# Table of volume per atom and band gap for crystals of space group P-42m

The following volume per atom and band gap of 12 crystals of space group P-42m were calculated with GPAW at the PBEsol level.

```
crystal      volume per atom (Å³)  band gap (eV)
LiVCu2S4                     21.0           0.93
MgZnCd2Te4                   32.1           1.15
AlGa6InN8                    12.1           1.44
Li2AuAsS4                    20.7           0.28
Mg2CdCu3Sb4                  23.9           0.00
TaCu2AgSe4                   24.0           1.43
Mg2CdCu3P4                   17.8           0.00
ZrHf3S8                      19.8           0.75
In4AsP2N                     23.1           0.00
Mg2CdCu3As4                  19.9           0.00
Mg3Cd3Sb4                    29.1           0.00
Ga5CuSe8                     23.4           0.44
```

No clear link between band gap and volume per atom appears among these crystals. Going down the group in Mg2CdCu3P4 17.8 Å³, Mg2CdCu3As4 19.9 Å³, Mg2CdCu3Sb4 23.9 Å³, the volume per atom grows at every step.